Calculated band gaps: crystals that contain zinc

For 12 crystals that contain zinc, we calculated the band gaps with LDA+U, using VASP 6.6.1. The results are collected in the table. For the structure relaxation, PBEsol was used, which is not the method behind the values shown here. You do not need a calculation for the mean atomic mass: it is determined by the formula alone.

```
crystal             mean atomic mass (u)  band gap (eV)
Mg3ZnGe4O12 (C2)                      31            2.4
MgZnGe2O6 (C2/c)                      33            2.4
MgZn3Ge4O12 (C2)                      35            2.2
ZnGeO3 (R3c)                          37            2.0
ZnGeO3 (C2/c)                         37            2.1
ZnO (wurtzite)                        41            1.4
Sr2ZnMoO6 (Fm-3m)                     43            2.5
ZnSnO3 (C2/m)                         46            1.9
ZnSnO3 (R-3)                          46            1.7
ZnSnO3 (Cm)                           46            0.7
Cu2ZnSnSe4 (I-42m)                    78            0.0
ZnTe (zinc blende)                    96            1.5
```

The mean atomic mass and the band gap tend to move in opposite directions in this table, although not every pair of crystals follows the pattern. One exception is Sr2ZnMoO6, whose mean atomic mass of 43 u is higher than the 35 u of MgZn3Ge4O12, whilst its band gap, 2.5 eV, is larger than 2.2 eV. Of all crystals in the table, Sr2ZnMoO6 has the largest band gap (2.5 eV), and Cu2ZnSnSe4 has the smallest band gap (0.0 eV).